### Defect formation energy and density of states near the Fermi level across point defects in crystals that contain selenium

Calculated defect formation energy and density of states near the Fermi level for 12 point defects in crystals that contain selenium. Method: rev-vdW-DF2. Code: Quantum ESPRESSO.

```
crystal     crystal structure                                                                                       defect  defect formation energy (eV)  DOS within 0.4 eV of the Fermi level (states/eV per atom)
ZnSnPbSe3                P3m1                                                                 Pb vacancy, cell of 23 atoms                          0.95                                                        0.2
PtSnSe4                 P-3m1                                           Pt-on-Se antisite (next to 3 Sn), cell of 24 atoms                          0.89                                                        0.2
TiMo3Se4S4               Pmm2                                         Se vacancy (next to 1 Mo and 2 Ti), cell of 23 atoms                          1.74                                                        0.2
TaMoTeSe3                P3m1                                                          Mo-on-Te antisite, cell of 24 atoms                          2.26                                                        0.3
NbMoTeSe3                P3m1  Mo-on-Se antisite (site 2 of 3), +0.8% biaxial strain in the (0001) plane, cell of 24 atoms                          3.58                                                        0.3
TiSn2Se6                 C2/m                                                                 Sn vacancy, cell of 26 atoms                          1.95                                                        0.4
HfPtSe4                 P-3m1                                                                 Hf vacancy, cell of 23 atoms                          6.33                                                        0.4
NbMoSe2S2               P-6m2                                                          Mo-on-Se antisite, cell of 24 atoms                          3.68                                                        0.5
NbMoSe3S                 P3m1                                            Mo-on-Se antisite (site 1 of 3), cell of 24 atoms                          4.42                                                        0.5
TaWSe4                  P-6m2                                                           Se-on-W antisite, cell of 24 atoms                          4.13                                                        0.5
NbWTeSe3                 P3m1                                                                  W vacancy, cell of 23 atoms                          2.80                                                        0.6
TiMoTe2Se2              P-6m2                                                                 Mo vacancy, cell of 23 atoms                          4.77                                                        0.9
```

Largest value of defect formation energy is for the Hf vacancy in HfPtSe4 (6.33 eV). Smallest is for the Pt-on-Se antisite in PtSnSe4 (0.89 eV). Crystals with a higher defect formation energy mostly have a higher density of states near the Fermi level too. Not without exceptions. The Hf vacancy in HfPtSe4 is an exception with respect to the W vacancy in NbWTeSe3. Its defect formation energy is higher (6.33 eV against 2.80 eV), but its density of states near the Fermi level is lower (0.4 states/eV per atom against 0.6 states/eV per atom). Defect energies are for atoms exchanged with the pure elements. The defects carry no charge.